**Crystals that contain magnesium: minimum optical phonon frequency and density**

Listed here are 11 crystals that contain magnesium together with their minimum optical phonon frequency and density. The calculations used PET-OMat-S as implemented in UPET.

```
crystal     structure  min. optical phonon at Γ (cm⁻¹)  density (g/cm³)
SrMg2CdH8       P-3m1                          -558.43             2.86
Mg3SnTe2S2     P4/mmm                          -106.06             4.31
Mg3Zn3As4       P-42m                           -64.41             4.19
MgCdC2S6          R-3                           -57.41             2.96
Mg2HgTe3         Imm2                            28.91             4.96
MgAu3        P6_3/mmc                            47.10            14.38
MgCdTeSe         Pmm2                            47.21             4.49
MgSnTeSe          R3m                            65.68             5.30
MgCdMo2O8          P2                            80.92             5.20
Mg2ReB6        P6/mmm                            97.79             6.02
MgPtO2           R-3m                           147.09             9.29
```

Minimum optical phonon frequency ranges from -558.43 cm⁻¹ for SrMg2CdH8 up to 147.09 cm⁻¹ for MgPtO2. Crystals with a higher density mostly have a higher minimum optical phonon frequency as well. The trend does not hold for MgAu3 and MgCdMo2O8. Although the density of MgAu3 is higher (14.38 g/cm³ versus 5.20 g/cm³), its minimum optical phonon frequency is lower (47.10 cm⁻¹ versus 80.92 cm⁻¹). The table gives the phonon frequencies. Imaginary frequencies are written with a minus sign, and their presence means this form of the structure is not stable.